### Calculated volume per atom and density for crystals of three elements

The volume per atom and density shown here for 9 crystals of three elements were obtained by calculation, with LDA as the method and Quantum ESPRESSO as the program. Unlike the other columns, the mean atomic mass needs no calculation beyond the chemical formula.

```json
[
  {"crystal": "Cu2ICl (P-4m2)", "volume per atom (Å³)": 21.20, "mean atomic mass (u)": 72.4, "density (g/cm³)": 5.7},
  {"crystal": "Sn2AsI (R-3m)", "volume per atom (Å³)": 28.71, "mean atomic mass (u)": 109.8, "density (g/cm³)": 6.4},
  {"crystal": "YTlTe2 (R-3m)", "volume per atom (Å³)": 31.70, "mean atomic mass (u)": 137.1, "density (g/cm³)": 7.2},
  {"crystal": "HfTeS (F-43m)", "volume per atom (Å³)": 25.87, "mean atomic mass (u)": 112.7, "density (g/cm³)": 7.2},
  {"crystal": "VCoSn (half-Heusler)", "volume per atom (Å³)": 15.25, "mean atomic mass (u)": 76.2, "density (g/cm³)": 8.3},
  {"crystal": "WSiC2 (Pm)", "volume per atom (Å³)": 11.30, "mean atomic mass (u)": 59.0, "density (g/cm³)": 8.7},
  {"crystal": "ZrHfAs4 (Pmn2_1)", "volume per atom (Å³)": 18.12, "mean atomic mass (u)": 94.9, "density (g/cm³)": 8.7},
  {"crystal": "MgScAu2 (Heusler)", "volume per atom (Å³)": 17.38, "mean atomic mass (u)": 115.8, "density (g/cm³)": 11.1},
  {"crystal": "CoNi6Pt7 (C2/m)", "volume per atom (Å³)": 12.51, "mean atomic mass (u)": 126.9, "density (g/cm³)": 16.8}
]
```

As a rule, though not a strict one, the crystals with a larger volume per atom are those with a lower density. The tendency does not always hold. For YTlTe2 the volume per atom is 31.70 Å³, for Cu2ICl it is 21.20 Å³. The density of YTlTe2 is 7.2 g/cm³, which is higher than the 5.7 g/cm³ of Cu2ICl. That YTlTe2 is denser than Cu2ICl despite its larger volume per atom follows from its heavier atoms. The mean atomic mass is 137.1 u for YTlTe2 and 72.4 u for Cu2ICl, and since density is mean atomic mass divided by volume per atom, this accounts for the difference. Of all the crystals listed, YTlTe2 has the largest volume per atom (31.70 Å³) and WSiC2 the smallest (11.30 Å³).